This data set holds 7 crystals that contain germanium with their longitudinal speed of sound, transverse speed of sound, lattice thermal conductivity at 300 K and elastic constant C44, all calculated with PET-OMat-S+D3(BJ) using UPET.

| crystal | structure | longitudinal speed of sound (km/s) | transverse speed of sound (km/s) | lattice thermal conductivity at 300 K (W/(m K)) | C44 (GPa) |
|---|---|---|---|---|---|
| Sr6GeO8 | Fm-3m | 5.9 | 3.4 | 4 | 51.66 |
| TiPdGe | half-Heusler | 5.6 | 2.7 | 28 | 75.17 |
| Cu2HgGeTe4 | I-42m | 3.4 | 1.6 | 2 | 25.82 |
| LiGeBSe4 | I-4 | 3.6 | 1.9 | 4 | 26.49 |
| LiGeBS4 | I-4 | 5.2 | 2.9 | 8 | 33.93 |
| MgCu2GeTe4 | I-42m | 3.7 | 1.8 | 4 | 24.94 |
| Ca6GeO8 | Fm-3m | 7.6 | 4.5 | 9 | 68.42 |

The lattice thermal conductivity at 300 K ranged from 2 W/(m K) for Cu2HgGeTe4 to 28 W/(m K) for TiPdGe. A higher lattice thermal conductivity at 300 K tended to go with a higher elastic constant C44 in this table. LiGeBS4 and Sr6GeO8 did not fit this. The lattice thermal conductivity at 300 K of LiGeBS4 was higher (8 W/(m K) against 4 W/(m K)), but its elastic constant C44, 33.93 GPa, was lower than the 51.66 GPa of Sr6GeO8.